## Mean nearest-neighbour distance and band gap across crystals of space group Cm that contain sulfur

Calculations with rev-vdW-DF2, run in VASP 6.6.1, supply the mean nearest-neighbour distance and band gap of the 7 crystals of space group Cm that contain sulfur in the table.

```
crystal     mean nearest-neighbour distance (Å)  band gap (eV)
Bi4TeSe3S2                               2.9097           0.16
Tl3AsSeS2                                2.6259           0.85
ZrSn2Se3S3                               2.6160           0.24
HfSn2Se3S3                               2.6107           0.27
TiSn2Se3S3                               2.5598           0.00
ZrHfTaS6                                 2.5023           0.00
Au3AsSeS2                                2.3638           0.00
```

A larger mean nearest-neighbour distance usually goes with a larger band gap, although the trend is not strict. Bi4TeSe3S2 and HfSn2Se3S3 run against this trend: Bi4TeSe3S2 has the larger mean nearest-neighbour distance (2.9097 Å against 2.6107 Å), yet its band gap is smaller, 0.16 eV against 0.27 eV. Replacing one element by the next in its group raises the band gap each time: TiSn2Se3S3 0.00 eV, ZrSn2Se3S3 0.24 eV, HfSn2Se3S3 0.27 eV.

These calculations leave open whether every crystal listed here can be made. Some exist only on paper.